Crystals that contain germanium: minimum direct gaps

This table presents the minimum direct gaps of 8 crystals that contain germanium. The values were computed with HSEsol using the unnamed code. All calculations start from geometries that had been relaxed with rVV10. The mean atomic mass is obtained from the formula, not from the computational results.

| crystal | minimum direct gap (eV) | mean atomic mass (u) |
|---|---|---|
| GeSb2Te3Se (R3m) | 0.30 | 111.1 |
| AlGe2SbTe5 (P3m1) | 0.70 | 103.6 |
| PtGeSe2S2 (P2/m) | 0.74 | 81.6 |
| Ge4TeSeS2 (Pm) | 1.20 | 70.2 |
| GeSnSe2 (Pmc2_1) | 1.39 | 87.3 |
| Lu2Ge2O5 (P-3m1) | 1.61 | 63.9 |
| MgHfGe2O5 (P3m1) | 1.99 | 47.6 |
| MgGeO2 (P4/nmm) | 3.04 | 32.2 |

Among the crystals in the table, MgGeO2 has the largest minimum direct gap, at 3.04 eV, while GeSb2Te3Se has the smallest, at 0.30 eV. A larger minimum direct gap is usually accompanied by a lower mean atomic mass in this table. An exception is GeSnSe2 compared with PtGeSe2S2. Its minimum direct gap is larger: 1.39 eV versus 0.74 eV. Its mean atomic mass is higher: 87.3 u versus 81.6 u. A mean minimum direct gap of 2.21 eV is found for the 3 entries that contain oxygen, against 0.87 eV for the rest of the table.

Whether each of these crystals can actually be made is not settled by such calculations, and some are known only on paper.